Computed minimum optical phonon frequency and birefringence across crystals that contain lithium

Here we look at 14 crystals that contain lithium. Their minimum optical phonon frequency and birefringence were calculated in Quantum ESPRESSO 7.5 with PBEsol, and the table below shows the results.

```
crystal	min. optical phonon at Γ (cm⁻¹)	birefringence, extraordinary less ordinary index
Li2O (antifluorite)	443	0.0000
LiBiF6 (R-3)	94	0.0070
LiTaCu2Se4 (P-42m)	71	-0.4320
LiZrAlPd (F-43m)	187	0.0000
CsLiSe (P4/nmm)	55	-0.0741
Li2PtH6 (Fm-3m)	196	0.0000
LiTiAlPd (F-43m)	214	0.0000
Li8PbO6 (R-3)	169	0.0532
Cs2LiYCl6 (Fm-3m)	42	0.0000
LiAlO2 (R-3m)	251	-0.0569
RbLiSe (P4/nmm)	68	-0.0607
LiZnPS4 (I-4)	80	0.0157
NaLi2P (Heusler)	192	0.0000
LiAlTe2 (I-42d)	45	0.0680
```

For this set of crystals, the birefringence neither rises nor falls in any recognisable way with the minimum optical phonon frequency. For the 3 crystals in the table that contain oxygen, the minimum optical phonon frequency averages 288 cm⁻¹. The other crystals have a mean minimum optical phonon frequency of 113 cm⁻¹. Of all the crystals here, Li2O has the highest minimum optical phonon frequency (443 cm⁻¹), while Cs2LiYCl6 has the lowest (42 cm⁻¹).